**Computed band gap and mean nearest-neighbour distance of sheets that contain bromine**

For 10 sheets that contain bromine we calculated the band gap and mean nearest-neighbour distance with vdW-DF-cx in SIESTA 5.4.2, and the table collects the results.

\begin{tabular}{lrrr}
\hline
crystal & form & band gap (eV) & mean nearest-neighbour distance (Å) \\
\hline
YCBr & 2 layers & 0.0 & 2.18 \\
NbAlBr2N2 & 2 layers & 1.0 & 2.20 \\
CoSBr & 2 layers & 0.0 & 2.29 \\
NiCuBr4 & single layer & 0.0 & 2.53 \\
CoNiBr4 & single layer & 0.0 & 2.54 \\
FeNiBr4 & single layer & 0.0 & 2.56 \\
NiSnBr4 & single layer & 0.4 & 2.65 \\
CdPb2Br6 & single layer & 3.2 & 2.86 \\
PbBr2 & single layer & 3.0 & 3.05 \\
PbIBr & 3 layers & 2.3 & 3.12 \\
\hline
\end{tabular}

In general, a larger band gap comes with a larger mean nearest-neighbour distance in this table, with some exceptions. NbAlBr2N2 and FeNiBr4 go against the trend. NbAlBr2N2 has the larger band gap of the two (1.0 eV versus 0.0 eV), but its mean nearest-neighbour distance of 2.20 Å is smaller than the 2.56 Å we get for FeNiBr4. There is a further exception when you compare CdPb2Br6 with PbIBr. The band gap of CdPb2Br6 is larger (3.2 eV versus 2.3 eV). Its mean nearest-neighbour distance is nevertheless smaller, 2.86 Å against 3.12 Å for PbIBr.